**Results for crystals that contain lead: minimum direct gap and effective electron mass**

Listed are 14 crystals that contain lead with their minimum direct gap and effective electron mass, as calculated by PBE in the unnamed plane-wave code.

\begin{tabular}{lrrr}
\hline
crystal & structure & minimum direct gap (eV) & electron mass (mₑ) \\
\hline
Ba4Zr5PbO15 & Cmmm & 3.4 & 0.553 \\
SrHf2PbO6 & P4mm & 3.4 & 0.503 \\
SrZr2PbO6 & P4mm & 3.4 & 0.518 \\
HfAl2PbO6 & P4/mmm & 3.0 & 0.498 \\
WPb3BrClO5 & Cmcm & 2.7 & 1.704 \\
MgNb2Pb3O9 & P-3m1 & 2.6 & 0.315 \\
BaSrHfPbO6 & F-43m & 2.2 & 0.302 \\
SrPb2Cl6 & I4/mmm & 2.0 & 1.012 \\
HfTi2Pb3O9 & P4/mmm & 1.7 & 0.760 \\
ZnPb3Se3S & R3m & 1.5 & 0.317 \\
PbP2H5CI3 & Amm2 & 1.3 & 0.291 \\
CdPbTe2 & P-4m2 & 1.2 & 0.253 \\
Cd4Pb2TeS5 & P3m1 & 1.1 & 0.262 \\
Hg2Pb2SeS3 & R3m & 0.8 & 0.193 \\
\hline
\end{tabular}

The minimum direct gap and the effective electron mass tend to rise together, with a larger minimum direct gap usually accompanied by a larger effective electron mass. The tendency does not hold for SrHf2PbO6 compared with SrPb2Cl6. With minimum direct gap values of 3.4 eV and 2.0 eV, their effective electron masses are 0.503 mₑ and 1.012 mₑ, so the effective electron mass of SrHf2PbO6 is smaller. The 8 crystals that contain oxygen have a mean minimum direct gap of 2.8 eV, the others one of 1.3 eV.